**Table of mean nearest-neighbour distance, work function and density of states near the Fermi level: films with (001) faces**

I computed the mean nearest-neighbour distance, work function and density of states near the Fermi level for 8 films with (001) faces with r2SCAN, using VASP 6.6.1, and collect the results in the following table.

<table>
<tr><th>crystal</th><th>crystal structure</th><th>film</th><th>mean nearest-neighbour distance (Å)</th><th>work function (eV)</th><th>DOS within 0.2 eV of the Fermi level (states/eV per atom)</th></tr>
<tr><td>YSb(001)</td><td>rock salt</td><td>9.2 Å</td><td>3.0538</td><td>3.8</td><td>0.1</td></tr>
<tr><td>AgW2(001)</td><td>Fmmm</td><td>13.9 Å</td><td>2.7140</td><td>5.8</td><td>0.8</td></tr>
<tr><td>TaNb2Al9(001)</td><td>Immm</td><td>17.2 Å</td><td>2.6958</td><td>4.4</td><td>0.3</td></tr>
<tr><td>AlAs(001)</td><td>rock salt</td><td>5.2 Å</td><td>2.5136</td><td>5.1</td><td>0.4</td></tr>
<tr><td>WP(001)</td><td>Pnma</td><td>6.2 Å</td><td>2.4486</td><td>4.9</td><td>0.8</td></tr>
<tr><td>ZrC(001)</td><td>rock salt</td><td>11.7 Å</td><td>2.3079</td><td>4.1</td><td>0.1</td></tr>
<tr><td>Co2MoB4(001)</td><td>Immm</td><td>12.4 Å</td><td>1.9255</td><td>5.1</td><td>0.4</td></tr>
<tr><td>CoNiB2(001)</td><td>P2_1/m</td><td>16.0 Å</td><td>1.9229</td><td>4.6</td><td>0.5</td></tr>
</table>

Crystals with a larger work function mostly have a higher density of states near the Fermi level as well. Not every pair follows this. For AlAs(001) the work function is 5.1 eV and for WP(001) it is 4.9 eV, so AlAs(001) has the larger work function, yet the density of states near the Fermi level of AlAs(001), 0.4 states/eV per atom, is lower than that of WP(001), 0.8 states/eV per atom.